Crystals of four elements: minimum direct gap, effective hole mass and formation energy

The table below lists the minimum direct gap, effective hole mass and formation energy of 16 crystals of four elements, as calculated with PBE in VASP 6.6.1. Of the quantities listed, only the mean atomic mass is independent of the calculations, since it is fixed by the formula.

| crystal | structure | mean atomic mass (u) | minimum direct gap (eV) | hole mass (mₑ) | formation energy (eV/atom) |
|---|---|---|---|---|---|
| RbLuTi2O6 | Amm2 | 45.22 | 3.00 | 1.6 | -2.9482 |
| BaCaCl2F2 | R-3m | 47.72 | 3.22 | 4.4 | -2.9294 |
| LuTaSi2O8 | I-4 | 45.01 | 3.49 | 1.5 | -2.9286 |
| ZrSi2GeO8 | R3m | 29.00 | 3.83 | 1.9 | -2.5664 |
| Zr2HfGe2O10 | R-3m | 44.41 | 2.02 | 1.1 | -2.4024 |
| BaNbAsO6 | P312 | 44.57 | 2.03 | 1.6 | -2.2914 |
| Mg2GeSnO6 | Cc | 33.59 | 2.13 | 5.1 | -2.0029 |
| NbGeAsO6 | P312 | 37.38 | 0.93 | 0.6 | -1.6548 |
| Sc4Al3InN8 | C2/m | 30.48 | 1.48 | 0.5 | -1.2799 |
| Mg3ZnHg2S6 | P3m1 | 60.99 | 1.00 | 0.5 | -0.8650 |
| Zn5CdSe3S3 | P3m1 | 64.37 | 1.13 | 0.3 | -0.7102 |
| Zn4CdSe4S | Imm2 | 72.19 | 1.09 | 0.2 | -0.6966 |
| MgZn2HgTe4 | Cm | 108.26 | 0.57 | 0.2 | -0.4707 |
| HgPb3Se2S2 | Cm | 130.53 | 1.15 | 0.5 | -0.3668 |
| Hg2Pb2Se3S | Pm | 135.57 | 0.50 | 0.6 | -0.3206 |
| Al3InSb2P2 | Cm | 62.65 | 0.93 | 0.2 | -0.2826 |

Separating out the 4 crystals that contain zinc gives a mean effective hole mass of 0.3 mₑ for this group and 1.6 mₑ for the others. As a rule, though with some exceptions, the crystals with a larger effective hole mass are those with a lower formation energy. Mg2GeSnO6 departs from this trend. Its effective hole mass is larger than that of LuTaSi2O8 (5.1 mₑ against 1.5 mₑ), yet its formation energy is higher (-2.0029 eV/atom against -2.9286 eV/atom). The comparison of Hg2Pb2Se3S with Zn5CdSe3S3 likewise departs from the trend. Here Hg2Pb2Se3S exhibits the larger effective hole mass (0.6 mₑ versus 0.3 mₑ), yet its formation energy of -0.3206 eV/atom is higher than the -0.7102 eV/atom found for Zn5CdSe3S3.